### Band gap and formation energy of crystals of space group P31m that contain oxygen

The table lists band gap and formation energy for 11 crystals of space group P31m that contain oxygen. All values were calculated with PBE in GPAW 26.7.0.

| crystal | band gap (eV) | formation energy (eV/atom) |
|---|---|---|
| Lu2Y3AlO9 | 4.298 | -3.372 |
| LuY3Al2O9 | 3.843 | -3.218 |
| Cs3As5O9 | 3.130 | -1.415 |
| Rb3As5O9 | 3.046 | -1.401 |
| K3As5O9 | 3.014 | -1.399 |
| Tl3As5O9 | 2.999 | -1.050 |
| Mg5ZnO6 | 2.953 | -2.420 |
| MgZn5O6 | 1.140 | -1.623 |
| Na2SO | 1.063 | -1.005 |
| Na2SeO | 0.611 | -0.958 |
| Na2TeO | 0.147 | -0.917 |

As a rule, a larger band gap goes with a lower formation energy. Some crystals may not follow it. Rb3As5O9 goes against this. Its band gap is larger than that of Mg5ZnO6, 3.046 eV against 2.953 eV. Yet its formation energy is higher: -1.401 eV/atom against -2.420 eV/atom. Group the crystals by whether they contain sodium. There are 3 that do, with a mean band gap of 0.607 eV. The others have a mean of 3.053 eV.